# Computed formation energy, mean nearest-neighbour distance and density for crystals that contain hafnium

Here are the formation energy, mean nearest-neighbour distance and density of 12 crystals that contain hafnium. None of these values is taken from experiment: each comes from my own r2SCAN calculation in the unnamed code.

```
crystal       structure  formation energy (eV/atom)  mean nearest-neighbour distance (Å)  density (g/cm³)
HfTaSi             Ima2                      -0.684                               2.6512             12.5
Hf3Ni2Si3          Cmcm                      -0.904                               2.4430             10.2
Hf2SiC           Pmc2_1                      -0.423                               2.3499             11.7
ZrHfC2         I4_1/amd                      -1.100                               2.3273              9.5
Zr2HfN3          P2_1/m                      -1.930                               2.2538              9.4
HfTaNbC3           P3m1                      -0.885                               2.2487             11.7
HfTa5C6           P-3m1                      -0.822                               2.2367             14.1
Zr2Hf2TaNbN6       Amm2                      -1.638                               2.2081             10.8
Ba3HfTi2O9         Cmmm                      -3.480                               2.1564              6.9
HfRu2PbO6        P4/mmm                      -1.332                               2.0959              9.7
HfTiZn2O6            R3                      -2.737                               1.9555              6.9
Hf2WMoO10            Cm                      -2.737                               1.8801              7.0
```

I average the density separately: 7.6 g/cm³ for the 4 crystals that contain oxygen, and 11.2 g/cm³ for the rest. In most cases, the crystal with the higher formation energy also has the higher density. Not every pair follows this. For Hf2SiC the formation energy is -0.423 eV/atom and for HfTa5C6 it is -0.822 eV/atom, so Hf2SiC has the higher formation energy, yet the density of Hf2SiC, 11.7 g/cm³, is lower than that of HfTa5C6, 14.1 g/cm³.